# Longitudinal speed of sound, elastic constant C12 and band gap of crystals of three elements

Below are 7 crystals of three elements with their longitudinal speed of sound, elastic constant C12 and band gap. Each value was calculated in CP2K with LDA.

\begin{tabular}{lrrr}
\hline
crystal & longitudinal speed of sound (km/s) & C12 (GPa) & band gap (eV) \\
\hline
KTlBr2 (P-3m1) & 2.54 & 19 & 2.95 \\
ZnPbSe2 (R-3m) & 3.67 & 57 & 0.00 \\
In2SbP (R-3m) & 3.94 & 53 & 0.00 \\
Ca3AsBr3 (Pm-3m) & 4.59 & 12 & 1.50 \\
TiCoBi (half-Heusler) & 4.72 & 90 & 1.01 \\
AlCuAg (P3m1) & 4.88 & 108 & 0.00 \\
GaBP2 (P-4m2) & 7.85 & 36 & 0.21 \\
\hline
\end{tabular}

In most cases, the elastic constant C12 is lower where the band gap is larger. This is a tendency, not a rule. The trend does not hold for TiCoBi and In2SbP. Band gap: 1.01 eV for TiCoBi, 0.00 eV for In2SbP. Elastic constant C12: 90 GPa for TiCoBi, 53 GPa for In2SbP. So TiCoBi has the larger band gap, but its elastic constant C12 is higher.

With LDA, calculated band gaps tend to be smaller than measured gaps.